## Table of work function, surface energy and density of states near the Fermi level, films that contain indium

For 15 films that contain indium, the work function, surface energy and density of states near the Fermi level were calculated in SIESTA with PBE. The results are tabulated here.

```
crystal          crystal structure    film  work function (eV)  surface energy (J/m²)  DOS within 0.2 eV of the Fermi level (states/eV per atom)
La3In(111)              Cu3Au type   8.8 Å               2.418                  0.841                                                       1.32
InPbTe2(11-20)                R-3m   9.0 Å               4.270                  0.214                                                       0.22
La3ScIn2(10-10)              P-3m1   4.8 Å               2.487                  0.968                                                       1.52
Li2LuIn(110)               Heusler   9.6 Å               2.712                  1.014                                                       0.66
InCuTe2(010)                  C2/m   6.2 Å               4.432                  0.389                                                       0.79
In2Pt(111)            antifluorite  14.9 Å               3.896                  0.774                                                       0.48
In2Ag(10-11)                 P-3m1  10.7 Å               3.771                  0.550                                                       0.41
InAu3(100)                    Pmmn   7.2 Å               4.811                  0.785                                                       0.41
ZrMnInAu(110)                 P4mm   9.8 Å               3.802                  1.067                                                       0.74
La2InNi2(101)               P4/mbm   6.9 Å               2.440                  1.231                                                       0.69
In2SbAs(11-20)                R-3m   4.1 Å               4.561                  0.348                                                       0.34
In2CN(11-20)                  R-3m   6.7 Å               4.487                  1.216                                                       0.57
La6MgIn(010)                    Cm   7.5 Å               1.976                  0.907                                                       1.47
YInAg(110)                    I4mm  12.4 Å               3.170                  0.757                                                       0.70
TiIn(11-20)                WC type   4.6 Å               3.596                  1.025                                                       0.84
```

A higher density of states near the Fermi level mostly goes with a smaller work function in this table. Compare InCuTe2(010) and Li2LuIn(110): density of states near the Fermi level 0.79 states/eV per atom against 0.66 states/eV per atom, work function 4.432 eV against 2.712 eV. Despite the higher density of states near the Fermi level, InCuTe2(010) has the larger work function. Averaged over the 4 crystals that contain lanthanum, the density of states near the Fermi level is 1.25 states/eV per atom. Averaged over the others, it is 0.56 states/eV per atom.